### Crystals of space group P4mm and their density and volume per atom

We calculated the density and volume per atom of 17 crystals of space group P4mm with PBE, using VASP, and the results are listed below.

```json
[
  {"crystal": "Ta3NbSe10", "density (g/cm³)": 4.222, "volume per atom (Å³)": 40.0},
  {"crystal": "Ta3VS10", "density (g/cm³)": 3.254, "volume per atom (Å³)": 33.3},
  {"crystal": "Na2Tl2PBr", "density (g/cm³)": 5.172, "volume per atom (Å³)": 30.3},
  {"crystal": "Mg2Zn2Te2SeS", "density (g/cm³)": 4.971, "volume per atom (Å³)": 22.8},
  {"crystal": "Zr2Ge2PI", "density (g/cm³)": 6.402, "volume per atom (Å³)": 21.0},
  {"crystal": "BaHfFe2Si2", "density (g/cm³)": 6.547, "volume per atom (Å³)": 20.4},
  {"crystal": "HgBiO2", "density (g/cm³)": 9.237, "volume per atom (Å³)": 19.8},
  {"crystal": "Ta3SbO10", "density (g/cm³)": 5.120, "volume per atom (Å³)": 19.1},
  {"crystal": "ZrInFeAu", "density (g/cm³)": 10.371, "volume per atom (Å³)": 18.4},
  {"crystal": "HfTaZnPt", "density (g/cm³)": 14.801, "volume per atom (Å³)": 17.4},
  {"crystal": "Hf2Zn3Rh3", "density (g/cm³)": 11.189, "volume per atom (Å³)": 16.0},
  {"crystal": "AuSbO2", "density (g/cm³)": 9.445, "volume per atom (Å³)": 15.4},
  {"crystal": "TiAlCu2", "density (g/cm³)": 6.004, "volume per atom (Å³)": 14.0},
  {"crystal": "HfTiPb2O6", "density (g/cm³)": 8.834, "volume per atom (Å³)": 13.8},
  {"crystal": "MnCoPtRu", "density (g/cm³)": 12.696, "volume per atom (Å³)": 13.4},
  {"crystal": "Al5Co2PtRu2", "density (g/cm³)": 8.279, "volume per atom (Å³)": 13.0},
  {"crystal": "Cr2WMoN2", "density (g/cm³)": 10.595, "volume per atom (Å³)": 10.8}
]
```

The highest density in the table belongs to HfTaZnPt (14.801 g/cm³). The lowest density belongs to Ta3VS10 (3.254 g/cm³). If you compare pairs of crystals, the one with the higher density mostly has the smaller volume per atom. An example that breaks the pattern: HfTaZnPt (density 14.801 g/cm³, volume per atom 17.4 Å³) and Al5Co2PtRu2 (density 8.279 g/cm³, volume per atom 13.0 Å³). Although the density of HfTaZnPt is higher, its volume per atom is larger. Although the atoms of HfTaZnPt take up more room than those of Al5Co2PtRu2, HfTaZnPt is the denser of the two. Its mean atomic mass of 155 u, against 65 u for Al5Co2PtRu2, more than makes up for the larger volume per atom. Taking only the 3 crystals that contain platinum, the mean density comes to 11.925 g/cm³. The rest of the table gives 7.240 g/cm³.